**Table: longitudinal speed of sound and density of crystals of space group Cm**

For 16 crystals of space group Cm, the longitudinal speed of sound and density were calculated with SevenNet-0 using SevenNet, and the results are collected in the table below. Note the mean atomic mass column: it comes straight from the formula rather than from the calculations.

```
crystal,longitudinal speed of sound (km/s),mean atomic mass (u),density (g/cm³)
Zn3In2GeO8,5.858,44.74,6.05
CoNi2RuSi8,5.703,41.84,5.08
Sn4Se3S5,3.240,72.67,4.67
Al4GaB3As8,5.258,50.59,4.26
Ga3InSb2AsP,3.678,84.18,5.11
MgCo3O4,5.685,33.14,4.48
AlGaW2S8,4.681,60.07,4.97
SnPb2SeS2,2.917,112.70,6.82
MoAsP,5.250,67.28,7.02
Zn2CuO3,5.462,40.38,5.50
Zn2PbTe2Se,2.523,112.02,5.83
LuGaO3,3.694,58.54,5.75
Y2Sc2ZrHfO10,6.681,43.59,4.86
Al2Ga4As3P3,5.269,54.21,4.05
MgCd4HgSe4S2,3.554,87.88,5.15
Al12Sb2AsP9,6.461,38.37,2.88
```

Crystals with a higher mean atomic mass tend to have a lower longitudinal speed of sound, although the trend is not perfect. Compare Y2Sc2ZrHfO10 with MgCo3O4: Y2Sc2ZrHfO10 has the higher mean atomic mass (43.59 u against 33.14 u) but the higher longitudinal speed of sound (6.681 km/s against 5.685 km/s). Zn3In2GeO8 likewise does not follow the trend when set against Zn2CuO3. Its mean atomic mass is higher (44.74 u versus 40.38 u), whereas its longitudinal speed of sound is higher (5.858 km/s versus 5.462 km/s).